For 10 crystals that contain cobalt, Fermi velocity, net spin moment per atom and degree of spin polarisation near the Fermi level were calculated with r2SCAN using VASP 6.6.1 and are tabulated below. Structures were relaxed beforehand with PBE.

```
crystal,structure,mean Fermi velocity (×10⁵ m/s),net moment per atom (μB),degree of spin polarisation (%)
TiCoNiAg,P4mm,3.62,0.11,18
Al2CoNi,R3m,3.01,0.48,45
TaCoW,P3m1,2.92,0.48,32
AlCoAg,P3m1,5.65,0.49,1
InCo2Ni,I4/mmm,3.68,0.97,55
CoPd,P-3m1,3.95,1.13,64
Co2Rh,CdI2 type,3.67,1.55,68
Fe2CoPd,P2/m,3.37,2.03,65
Fe2CoPt,P2/m,3.30,2.03,66
FeCo3,Cu3Au type,4.92,2.04,58
```

At 68 %, the degree of spin polarisation near the Fermi level of Co2Rh is the highest degree of spin polarisation near the Fermi level in the table. At 1 %, that of AlCoAg is the lowest degree of spin polarisation near the Fermi level. On the whole, the degree of spin polarisation near the Fermi level is higher where the net spin moment per atom is larger.

FeCo3 is an exception: its net spin moment per atom is larger than that of Co2Rh (2.04 μB against 1.55 μB), yet its degree of spin polarisation near the Fermi level is lower (58 % against 68 %). For the 3 crystals that contain iron, the degree of spin polarisation near the Fermi level averages 63 %. The remaining crystals average 40 %.